### A table of films that contain lithium and their band gap and electron affinity

This table collects 9 films that contain lithium together with their band gap and electron affinity. The values come from calculations with r2SCAN, run in VASP 6.6.1. Before these calculations, the crystal structures had been relaxed with a different method, PBE.

```
crystal        crystal structure    film  band gap (eV)  electron affinity (eV)
LiBiO3(11-20)               R-3c  10.9 Å           0.29                     7.4
LiCoO2(11-20)               R-3m   8.5 Å           0.28                     4.4
LiMgH3(11-20)                R3c   9.9 Å           3.53                     2.2
Li2ZrO3(010)                C2/c  13.6 Å           3.37                     2.2
Li2CuO2(010)                Immm   3.7 Å           1.12                     2.4
LiAlO2(11-20)               R-3m   8.5 Å           4.19                     2.0
LiGeBO4(100)                 I-4  11.4 Å           3.95                     3.6
LiGaO2(110)               P4/mmm   8.5 Å           1.28                     4.7
LiO(11-20)              P6_3/mmc   7.9 Å           2.44                     2.4
```

The largest band gap belongs to LiAlO2(11-20) (4.19 eV), and the smallest to LiCoO2(11-20) (0.28 eV). As a general tendency, the band gap is smaller where the electron affinity is larger. LiGeBO4(100) and Li2ZrO3(010) go against this. With 3.6 eV, LiGeBO4(100) has the larger electron affinity (for Li2ZrO3(010) it is 2.2 eV), but the band gap of LiGeBO4(100), 3.95 eV, is larger than that of Li2ZrO3(010), 3.37 eV.